The bulk modulus, formation energy and transverse speed of sound shown below were not measured but calculated, with PBEsol in Quantum ESPRESSO, for 6 crystals that contain sulfur.

| crystal | structure | bulk modulus (GPa) | formation energy (eV/atom) | transverse speed of sound (km/s) |
|---|---|---|---|---|
| SrPb3S4 | Pm-3m | 58.9 | -0.989 | 2.166 |
| Na3ScIn2S6 | C2/m | 52.2 | -1.192 | 2.908 |
| Cd3HgSeS3 | P3m1 | 58.1 | -0.492 | 1.676 |
| Li8SeS3 | Pm-3m | 40.2 | -1.334 | 3.945 |
| NiS | rock salt | 156.2 | -0.316 | 3.026 |
| Na8Se3S | Pm-3m | 26.1 | -1.043 | 2.529 |

There is a clear trend between the bulk modulus and the formation energy. On the whole, the crystals with a higher bulk modulus also show a higher formation energy. The comparison of SrPb3S4 with Cd3HgSeS3 goes against the trend. Although SrPb3S4 has the higher bulk modulus of the two, 58.9 GPa rather than 58.1 GPa, its formation energy is lower: -0.989 eV/atom against -0.492 eV/atom. If we sort the table by formation energy, NiS comes out on top with -0.316 eV/atom, and Li8SeS3 sits at the bottom with -1.334 eV/atom.